Results for crystals of space group Cm: band gap and formation energy

The values below are band gap and formation energy of 7 crystals of space group Cm, computed with PBEsol as implemented in VASP 6.6.1. Unlike the other columns, the mean atomic mass comes directly from the formula, not from the calculations.

```
crystal,mean atomic mass (u),band gap (eV),formation energy (eV/atom)
HfTiNbVO8,41.5,0.00,-2.9667
MgZn5O6,37.3,1.04,-1.6949
HfTi2VSi8,45.8,0.00,-0.5788
Pt4TeSe7,121.7,0.00,-0.4050
Co7PtSiGe7,71.5,0.00,-0.3525
Ge4Te2SeS,82.1,0.15,-0.1463
InGe2SbTe5,113.3,0.00,-0.0995
```

The formation energy ranges from -2.9667 eV/atom for HfTiNbVO8 to -0.0995 eV/atom for InGe2SbTe5. Where the mean atomic mass is higher, the formation energy is usually higher too. The tendency does not hold for Pt4TeSe7 and Ge4Te2SeS. With 121.7 u against 82.1 u, Pt4TeSe7 leads in mean atomic mass, while its formation energy of -0.4050 eV/atom is lower than the -0.1463 eV/atom of Ge4Te2SeS. For the 3 crystals that contain germanium, the mean formation energy comes to -0.1994 eV/atom. The remaining crystals average -1.4114 eV/atom. Band gaps from PBEsol are usually lower than the measured ones.